Computed distance to the site's neighbours and maximum gap near the Fermi level of point defects in crystals that contain oxygen

The table lists the distance to the site's neighbours and maximum gap near the Fermi level of 6 point defects in crystals that contain oxygen, calculated with PBEsol in VASP 6.6.1.

| crystal | crystal structure | defect | mean distance to neighbours (Å) | max. gap near the Fermi level (eV) |
|---|---|---|---|---|
| LiBO2 | I-42d | 12.5% Zn | 1.86 | 6.14 |
| LiAlO2 | R-3m | Si-doped, −0.75% biaxial strain in the (0001) plane, cell of 28 atoms | 1.95 | 5.68 |
| MgZnAl4O8 | F-43m | 3.12% N | 1.95 | 3.45 |
| Li3NbO4 | I-43m | P-doped, cell of 32 atoms | 2.43 | 1.75 |
| ZnCr2O4 | I4_1/amd | Cu-doped, cell of 28 atoms | 1.97 | 1.21 |
| BaNiO3 | P6_3mc | Pt-doped, cell of 30 atoms | 2.01 | 0.96 |

Of the crystals in the table, LiBO2 with 12.5% Zn has the largest maximum gap near the Fermi level, at 6.14 eV, and Pt-doped BaNiO3 has the smallest maximum gap near the Fermi level, at 0.96 eV. The distance to the site's neighbours mostly decreases as the maximum gap near the Fermi level increases, with some exceptions. One exception is P-doped Li3NbO4 compared with Cu-doped ZnCr2O4. Its maximum gap near the Fermi level of 1.75 eV exceeds the 1.21 eV of Cu-doped ZnCr2O4, while its distance to the site's neighbours of 2.43 Å is larger than the 1.97 Å of Cu-doped ZnCr2O4. A mean maximum gap near the Fermi level of 4.52 eV is found for the 3 crystals that contain lithium. The other crystals average 1.87 eV.